**Calculated elastic constant C11 and density of states near the Fermi level of crystals of three elements**

We calculated the elastic constant C11 and density of states near the Fermi level of 16 crystals of three elements with PBEsol, using the unnamed plane-wave code, and the results are listed below.

| crystal | structure | C11 (GPa) | DOS within 0.2 eV of the Fermi level (states/eV per atom) |
|---|---|---|---|
| YSc2N3 | P-3m1 | 385.7 | 0.03 |
| AlGaBi2 | P3m1 | 73.9 | 0.05 |
| Li4CuF5 | I4/mmm | 132.6 | 0.07 |
| Zr3C2N | I4/mmm | 482.5 | 0.23 |
| ZrSi2N3 | P-3m1 | 519.4 | 0.25 |
| ZrNiGe | P6_3mc | 283.3 | 0.27 |
| TaMo3N4 | P-3m1 | 638.8 | 0.35 |
| InCu4Ag | F-43m | 172.6 | 0.38 |
| Mo2BAs | P-6m2 | 349.9 | 0.38 |
| Sc2PSe | R-3m | 178.0 | 0.38 |
| TiAl5Co | P4/mmm | 240.5 | 0.40 |
| PdPtSn2 | P-3m1 | 164.2 | 0.40 |
| Hf4CN2 | I4/mmm | 427.8 | 0.47 |
| GaMo2C | R3m | 351.3 | 0.52 |
| ScNiGe | P-62m | 220.7 | 0.58 |
| VPtSi | half-Heusler | 265.7 | 0.85 |

The density of states near the Fermi level ranges from 0.03 states/eV per atom for YSc2N3 up to 0.85 states/eV per atom for VPtSi. Knowing the elastic constant C11 of one of these crystals tells you little about its density of states near the Fermi level.